**Calculated electron affinity, ionisation energy and band gap of films that contain phosphorus**

Table 1 lists the electron affinity, ionisation energy and band gap of 12 films that contain phosphorus, calculated at the HSE06@PBE level with GPAW. The crystal structures used here had previously been relaxed with PBEsol.

```
crystal,crystal structure,film,electron affinity (eV),ionisation energy (eV),band gap (eV)
GaInP2(11-20),R3m,4.0 Å,3.396,5.930,2.5
Al3In3SbAs3P2(10-10),P31m,6.2 Å,4.193,5.659,1.5
Al3In2AsP4(100),Imm2,8.0 Å,3.918,5.973,2.1
Na2PS3(110),C2/m,16.7 Å,1.767,5.705,3.9
AlInAsP(010),Cc,12.2 Å,3.841,5.682,1.8
Al2In3SbP4(010),Cm,4.1 Å,3.614,5.903,2.3
AlBP2(11-20),P3m1,13.9 Å,3.797,4.968,1.2
Ga3As2P(010),Imm2,17.8 Å,3.842,5.349,1.5
GaInAsP(010),Cm,8.1 Å,3.726,5.485,1.8
InP(110),zinc blende,16.6 Å,3.882,5.563,1.7
Al2GaP3(100),I-4m2,3.9 Å,3.435,6.385,2.9
In5As2P3(110),–,"10 Å, As at the surface",3.751,5.280,1.5
```

Among the crystals listed, the largest electron affinity is found for Al3In3SbAs3P2(10-10), at 4.193 eV, while Na2PS3(110) has the smallest, at 1.767 eV. Crystals with a larger band gap tend to have a smaller electron affinity. One departure from this trend involves Al3In2AsP4(100) and In5As2P3(110): although the band gap of Al3In2AsP4(100) is larger (2.1 eV versus 1.5 eV), its electron affinity, 3.918 eV, is larger than that of In5As2P3(110), 3.751 eV. Likewise, InP(110) shows a larger band gap than AlBP2(11-20) (1.7 eV and 1.2 eV, respectively) but an electron affinity that is larger (3.882 eV against 3.797 eV). The 8 crystals that contain indium have a mean electron affinity of 3.790 eV, compared with 3.210 eV for the rest.